# The volume per atom and formation energy of crystals that contain magnesium, calculated

This table holds volume per atom and formation energy of 12 crystals that contain magnesium, all worked out by calculation in VASP with PBEsol.

```
crystal      structure  volume per atom (Å³)  formation energy (eV/atom)
Mg7ZnO8           Cmmm                 9.380                     -2.6473
Mg3CdO4           C2/m                10.342                     -2.3295
Mg2Pt3O8        P6_3mc                11.313                     -1.2840
MgZnGeO3          P3m1                13.085                     -1.5934
Mg3NCl3          Pm-3m                16.488                     -1.2735
MgZn2Se2S         P3m1                18.080                     -0.7312
MgZnAsF          P-6m2                18.595                     -1.2304
Mg5Zn            P-62m                20.564                      0.0014
Mg3Si2GeP6        P31m                21.552                     -0.1840
Mg2CdCu3Sb4      P-42m                24.076                      0.0569
MgAg2SiTe4        Aem2                30.566                     -0.1552
MgHg2Te2S         P3m1                30.785                     -0.3914
```

The formation energy ranges from -2.6473 eV/atom for Mg7ZnO8 to 0.0569 eV/atom for Mg2CdCu3Sb4. The formation energy and the volume per atom broadly rise together in this table. Mg5Zn goes against this. Its formation energy is higher than that of MgHg2Te2S (0.0014 eV/atom against -0.3914 eV/atom), yet its volume per atom is smaller (20.564 Å³ against 30.785 Å³).